# Crystals that contain silver: minimum optical phonon frequency and Young's modulus

The table lists the minimum optical phonon frequency and Young's modulus of 8 crystals that contain silver, calculated with PBE in SIESTA.

| crystal | structure | min. optical phonon at Γ (cm⁻¹) | Young's modulus (GPa) |
|---|---|---|---|
| HfAg3 | Cu3Au type | 84.2 | 61 |
| ScAgF4 | R-3m | 84.9 | 69 |
| FeAgAs | P4/nmm | 80.0 | 102 |
| CuAgBr2 | R3m | 23.1 | 14 |
| AgWO3 | cubic perovskite | 93.2 | 184 |
| InAg2Sn | Cmmm | 26.5 | 17 |
| Al2CuAg2 | C2/m | 94.0 | 71 |
| LiAg3Cl4 | C2/m | 39.0 | 25 |

Crystals with a higher Young's modulus mostly have a higher minimum optical phonon frequency. Compare FeAgAs and ScAgF4: FeAgAs has the higher Young's modulus (102 GPa, 69 GPa), but the lower minimum optical phonon frequency (80.0 cm⁻¹, 84.9 cm⁻¹). The minimum optical phonon frequency ranges from 23.1 cm⁻¹ for CuAgBr2 to 94.0 cm⁻¹ for Al2CuAg2.